**Films with (10-10) faces, with calculated net spin moment per atom, density of states near the Fermi level and work function**

Values of net spin moment per atom, density of states near the Fermi level and work function for 6 films with (10-10) faces. They were calculated in CP2K with PBE.

| crystal | crystal structure | film | net moment per atom (μB) | DOS within 0.2 eV of the Fermi level (states/eV per atom) | work function (eV) |
|---|---|---|---|---|---|
| Ti9Nb2(10-10) | – | 14 Å, Nb at the surface | 0.00 | 1.25 | 3.9 |
| Ti3SeS2(10-10) | – | 8 Å, Se at the surface | 0.30 | 0.81 | 4.0 |
| Ta4V2C3(10-10) | – | 8 Å, V at the surface | 0.38 | 0.64 | 3.3 |
| MnZn3O4(10-10) | – | 11 Å, Mn at the surface | 0.62 | 0.06 | 3.8 |
| Nb3Mn3Sn2As4(10-10) | – | 9 Å, Sn at the surface | 0.86 | 0.79 | 4.6 |
| CrTe(10-10) | NiAs type | 3.6 Å | 2.00 | 0.36 | 4.6 |

A larger net spin moment per atom mostly goes with a lower density of states near the Fermi level in this table. Compare Nb3Mn3Sn2As4(10-10) with Ta4V2C3(10-10). Nb3Mn3Sn2As4(10-10) has the larger net spin moment per atom (0.86 μB against 0.38 μB), but its density of states near the Fermi level is higher (0.79 states/eV per atom against 0.64 states/eV per atom). Ti9Nb2(10-10) has the highest density of states near the Fermi level in the table, 1.25 states/eV per atom. MnZn3O4(10-10) has the lowest density of states near the Fermi level, 0.06 states/eV per atom.